## Computed band gaps across crystals of space group I-42m

We report the band gaps of 10 crystals of space group I-42m, calculated at the PBE level with GPAW. Before the present calculations, each structure was relaxed with PBEsol. The formula alone determines the mean atomic mass listed in the table.

| crystal | mean atomic mass (u) | band gap (eV) |
|---|---|---|
| BaSc2ZrO6 | 41.45 | 3.03 |
| CaMgTi2O6 | 25.61 | 2.39 |
| ZnGa2S4 | 47.58 | 2.07 |
| ScHf2AgO6 | 60.58 | 2.01 |
| AlGa3P4 | 45.01 | 1.62 |
| TiCu4S4 | 47.81 | 1.44 |
| Al4Bi2SbP | 84.83 | 0.65 |
| Tl2FeGeTe4 | 130.95 | 0.00 |
| ZnAu2SnTe4 | 136.05 | 0.00 |
| Al4Ga4Sb6PN | 72.65 | 0.00 |

Where the band gap is larger, the mean atomic mass is usually lower. An exception is BaSc2ZrO6, whose band gap of 3.03 eV exceeds that of CaMgTi2O6 (2.39 eV), yet whose mean atomic mass (41.45 u) is higher than that of CaMgTi2O6 (25.61 u). The 3 crystals that contain oxygen have a mean band gap of 2.48 eV, the others 0.83 eV.